# Crystals of space group P-6m2 that contain arsenic compared by minimum direct gap, density and lattice parameter a

r2SCAN+rVV10 calculations in the unnamed plane-wave code gave the minimum direct gap, density and lattice parameter a listed here for 6 crystals of space group P-6m2 that contain arsenic. The mean atomic mass is not a calculated result but follows from the formula.

| crystal | minimum direct gap (eV) | mean atomic mass (u) | density (g/cm³) | a (Å) |
|---|---|---|---|---|
| GaBAs2 | 0.808 | 57.6 | 4.201 | 3.76 |
| ScPbAsBr2 | 1.314 | 97.4 | 4.233 | 4.35 |
| ScPbAsI2 | 1.211 | 116.2 | 4.682 | 4.40 |
| RbPb2AsBr2 | 0.425 | 122.4 | 6.182 | 4.29 |
| YPbAsI2 | 1.115 | 125.0 | 4.609 | 4.60 |
| LuPbAsI2 | 1.220 | 142.2 | 5.416 | 4.52 |

Of all entries, YPbAsI2 has the largest lattice parameter a, at 4.60 Å, while GaBAs2 has the smallest, at 3.76 Å. Where the mean atomic mass is higher, the lattice parameter a tends to be larger too. RbPb2AsBr2 goes against this: its mean atomic mass is higher than that of ScPbAsBr2 (122.4 u against 97.4 u), yet its lattice parameter a is smaller (4.29 Å against 4.35 Å). The 3 crystals that contain iodine have a mean lattice parameter a of 4.51 Å, the others one of 4.13 Å.